**Crystals of space group P6/mmm that contain titanium and their calculated Grüneisen parameter, mean nearest-neighbour distance and heat capacity at 300 K**

Using VASP with PBEsol, we computed the Grüneisen parameter, mean nearest-neighbour distance and heat capacity at 300 K of 6 crystals of space group P6/mmm that contain titanium, and the table reports the results.

```
crystal  Grüneisen parameter at 300 K  mean nearest-neighbour distance (Å)  isobaric heat capacity at 300 K (J/(K·mol of atoms))
MgTi3B8                         1.284                                1.947                                                  14.9
TiB2                            1.274                                1.949                                                  14.6
HfTi3B8                         1.310                                1.955                                                  15.1
Mg3TiB8                         1.316                                1.989                                                  16.0
Hf3TiB8                         1.357                                2.007                                                  15.8
Ti                              1.249                                2.667                                                  24.2
```

- Among these crystals, Ti has the largest mean nearest-neighbour distance, 2.667 Å, and MgTi3B8 the smallest, 1.947 Å.
- A larger mean nearest-neighbour distance is mostly accompanied by a higher heat capacity at 300 K in this set, though not in every case.
- Compared with MgTi3B8, TiB2 has a larger mean nearest-neighbour distance (1.949 Å versus 1.947 Å) but a heat capacity at 300 K that is lower (14.6 J/(K·mol of atoms) versus 14.9 J/(K·mol of atoms)), contrary to the general tendency.